Below are distance to the site's neighbours and density of states near the Fermi level of 10 point defects in crystals that contain hafnium. All values were calculated with PBEsol in Quantum ESPRESSO.

| crystal | crystal structure | defect | mean distance to neighbours (Å) | DOS within 0.4 eV of the Fermi level (states/eV per atom) |
|---|---|---|---|---|
| HfFe2 | cubic Laves | 25% Zr | 2.90 | 0.8 |
| HfTiN2 | P4/mmm | C-doped, +2% biaxial strain in the (001) plane, cell of 32 atoms | 2.20 | 0.4 |
| Hf2TaNbN4 | P-6m2 | Sn-doped, cell of 32 atoms | 2.39 | 0.3 |
| HfC | I4/mmm | 12.5% P, +1% biaxial strain in the (001) plane | 2.42 | 0.2 |
| Zr3Hf2N5 | R-3m | 20% O | 2.31 | 0.3 |
| Zr3HfC4 | P4/mmm | W-doped, cell of 32 atoms | 2.23 | 0.2 |
| ZrHfN2 | P-6m2 | 4.17% P | 2.42 | 0.3 |
| Zr2Hf5N7 | R-3m | 14.3% C | 2.27 | 0.3 |
| Hf3NbN4 | C2/m | 16.7% Na | 2.31 | 0.2 |
| HfMoN2 | P-6m2 | 25% V | 2.12 | 0.5 |

Sorting by the distance to the site's neighbours leaves the density of states near the Fermi level without a clear pattern. 7 crystals here contain nitrogen. Their distance to the site's neighbours averages 2.29 Å, against 2.52 Å for the others.